This table lists the minimum direct gaps of 12 crystals that contain tellurium, as calculated with HSE06 in the unnamed plane-wave code. Structures used here come from an earlier relaxation with r2SCAN. The column for mean atomic mass is derived from the formula alone.

```
crystal             mean atomic mass (u)  minimum direct gap (eV)
TlAgTe (Pnma)                      146.6                    1.236
HgCdTe2 (Pmc2_1)                   142.1                    0.721
LiAlTe2 (P3m1)                      72.3                    1.821
Ca2MgTe3 (Cc)                       81.2                    3.604
TlAgTe (P4/nmm)                    146.6                    1.581
TeO2 (P2_12_12_1)                   53.2                    4.471
MgTe (P4_2/mnm)                     76.0                    3.275
BeSn2Pb3Te6 (C2/m)                 136.1                    0.555
GeTe (R3m)                         100.1                    1.088
Zn3TeS2 (P3m1)                      64.6                    1.264
GePb4Te5 (R-3m)                    153.9                    1.022
Ga2Te5 (I4/m)                      111.1                    1.697
```

The largest minimum direct gap in the table belongs to TeO2 (4.471 eV), the smallest to BeSn2Pb3Te6 (0.555 eV). In most cases, the crystals whose minimum direct gap is larger have a lower mean atomic mass. One exception is Ca2MgTe3: its minimum direct gap is larger than that of Zn3TeS2 (3.604 eV against 1.264 eV), yet its mean atomic mass is higher (81.2 u against 64.6 u).